# Formation energy and band gap of crystals of space group P4mm

All values below are calculated results, not measurements: formation energy and band gap of 10 crystals of space group P4mm, obtained with WC using GPAW 26.7.0.

| crystal | formation energy (eV/atom) | band gap (eV) |
|---|---|---|
| NaNbO3 | -2.575 | 1.7 |
| KNbO3 | -2.624 | 1.6 |
| CaTaNO2 | -2.380 | 1.4 |
| SrTaNO2 | -2.436 | 1.0 |
| BaTaNO2 | -2.410 | 0.9 |
| TiAlPt2 | -0.839 | 0.0 |
| TiAlCoAg | -0.315 | 0.0 |
| TiAlAg2 | -0.170 | 0.0 |
| Cu2Ag2TeSe | -0.011 | 0.0 |
| TiAlCu2 | -0.206 | 0.0 |

In the series CaTaNO2 1.4 eV, SrTaNO2 1.0 eV, BaTaNO2 0.9 eV, only one element changes, down a group, and band gap decreases each time. Sorting by formation energy roughly reverses the order by band gap, with a higher formation energy usually meaning a smaller band gap. Compare NaNbO3 with KNbO3: formation energy -2.575 eV/atom against -2.624 eV/atom, so NaNbO3 has the higher formation energy. Its band gap, 1.7 eV, is still larger than the 1.6 eV of KNbO3. Splitting the table, the 5 crystals that contain oxygen average 1.3 eV in band gap, against 0.0 eV for all others.